Each row gives the calculated surface energy and mean nearest-neighbour distance of one of 12 films with (001) faces (PBE, Quantum ESPRESSO).

| crystal | crystal structure | film | surface energy (J/m²) | mean nearest-neighbour distance (Å) |
|---|---|---|---|---|
| Zr2HfN3(001) | Immm | 4.9 Å | 2.59 | 2.22 |
| Co(001) | fcc | 5.3 Å | 2.56 | 2.46 |
| Zr2Ag(001) | I4/mmm | 6.1 Å | 2.29 | 2.98 |
| Ru2SiGe(001) | P2_1 | 9.7 Å | 2.11 | 2.41 |
| ZrHfO4(001) | P2_1 | 10.6 Å | 2.01 | 2.05 |
| MgTiN2(001) | Pnma | 7.1 Å | 1.35 | 1.95 |
| Co2SbAsS2(001) | P2_1 | 5.7 Å | 0.71 | 2.25 |
| SrCuO2(001) | Cmcm | 8.0 Å | 0.68 | 2.04 |
| Cu2Sb(001) | P4/nmm | 6.2 Å | 0.39 | 2.62 |
| CuAgSn(001) | I4/mmm | 6.4 Å | 0.39 | 2.73 |
| SrMoO4(001) | I4_1/a | 9.1 Å | 0.38 | 1.91 |
| AgCl(001) | rock salt | 8.4 Å | 0.13 | 2.78 |

Zr2HfN3(001) has the highest surface energy in the table, 2.59 J/m², and AgCl(001) the lowest, 0.13 J/m². Here surface energy and mean nearest-neighbour distance vary without a clear connection. The 3 crystals that contain zirconium have a mean surface energy of 2.30 J/m², the others one of 0.97 J/m².